Calculated minimum optical phonon frequency and mean nearest-neighbour distance, crystals of four elements

We calculate minimum optical phonon frequency and mean nearest-neighbour distance for 18 crystals of four elements with PBEsol, running VASP, and list the results below.

<table>
<tr><th>crystal</th><th>structure</th><th>min. optical phonon at Γ (cm⁻¹)</th><th>mean nearest-neighbour distance (Å)</th></tr>
<tr><td>SiGeP2O</td><td>Cc</td><td>80.80</td><td>1.926</td></tr>
<tr><td>LuYAl2O6</td><td>I-42m</td><td>-193.40</td><td>1.949</td></tr>
<tr><td>Sc2GaInO6</td><td>P-3m1</td><td>68.91</td><td>2.062</td></tr>
<tr><td>Na2CdGeO4</td><td>Pmm2</td><td>-292.67</td><td>2.092</td></tr>
<tr><td>Li2ScInO4</td><td>I-4m2</td><td>129.87</td><td>2.127</td></tr>
<tr><td>ScAlIn2N4</td><td>I-4m2</td><td>-163.98</td><td>2.140</td></tr>
<tr><td>InBAsP</td><td>P3m1</td><td>61.76</td><td>2.148</td></tr>
<tr><td>YNbCd2O6</td><td>Fm-3m</td><td>-312.35</td><td>2.169</td></tr>
<tr><td>HfTiCN</td><td>P3m1</td><td>198.20</td><td>2.187</td></tr>
<tr><td>MgZn4SeS4</td><td>R3m</td><td>39.17</td><td>2.344</td></tr>
<tr><td>Al2Ga2InP5</td><td>I-4m2</td><td>64.39</td><td>2.383</td></tr>
<tr><td>Mg2AlCuSe4</td><td>I-42m</td><td>60.35</td><td>2.448</td></tr>
<tr><td>TaCu3As2I2</td><td>Cmm2</td><td>57.51</td><td>2.449</td></tr>
<tr><td>CaMg2CdSe4</td><td>Cm</td><td>30.45</td><td>2.607</td></tr>
<tr><td>Cd3HgTe2S2</td><td>P3m1</td><td>18.36</td><td>2.608</td></tr>
<tr><td>InCuAgPd</td><td>P3m1</td><td>71.10</td><td>2.682</td></tr>
<tr><td>CuAgPdSb</td><td>F-43m</td><td>104.52</td><td>2.770</td></tr>
<tr><td>GeSnTeSe</td><td>P4/mmm</td><td>-111.18</td><td>2.951</td></tr>
</table>

For the mean nearest-neighbour distance, GeSnTeSe leads the table with 2.951 Å, and SiGeP2O comes last with 1.926 Å. For this set, knowing the minimum optical phonon frequency tells us little about the mean nearest-neighbour distance.

Negative entries in the phonon table stand for imaginary frequencies. An imaginary frequency means that the structure is not stable in this form.